## Effective electron mass, volume per atom and band gap of crystals that contain scandium

The effective electron mass, volume per atom and band gap of 12 crystals that contain scandium were calculated with r2SCAN+rVV10 in VASP 6.6.1, and the results are collected in the following table.

```
crystal,structure,electron mass (mₑ),volume per atom (Å³),band gap (eV)
Sc2GeTe4,I-4m2,0.4,28.83,0.4
ScBN2,Pmma,0.3,10.02,0.6
ScSbTeSe2,R3m,0.6,27.36,0.9
ScGeBi3Se7,P3m1,0.2,26.93,0.9
ScInN2,P4/mmm,0.1,12.04,1.0
Sc2Ge2O5,P-3m1,0.6,12.85,1.1
ScAlGaN3,P3m1,0.5,9.66,1.7
ScFeO3,P4mm,4.0,11.91,1.8
Y3Sc2Ga3N8,Cm,0.7,12.66,1.8
ScGaN2,R-3m,0.5,10.38,1.8
ScInN2,R-3m,0.7,12.00,2.3
ScAl4GaN6,P3m1,1.0,11.17,3.0
```

No crystal in the table exceeds the band gap of ScAl4GaN6 (3.0 eV), and none falls below that of Sc2GeTe4 (0.4 eV). Band gap and effective electron mass are positively correlated in this set: crystals whose band gap is larger mostly have a larger effective electron mass.

Compared with Sc2GeTe4, ScInN2 (P4/mmm) combines a larger band gap (1.0 eV versus 0.4 eV) with a smaller effective electron mass (0.1 mₑ versus 0.4 mₑ), contrary to the tendency stated above. The comparison of ScAlGaN3 with ScSbTeSe2 also departs from the trend. Although the band gap of ScAlGaN3 is larger (1.7 eV compared with 0.9 eV), its effective electron mass of 0.5 mₑ is smaller than the 0.6 mₑ found for ScSbTeSe2. The 4 crystals that contain gallium have a mean band gap of 2.1 eV, compared with 1.1 eV for the others. Whether each of these crystals can actually be made is not established by such calculations. Some are known only on paper.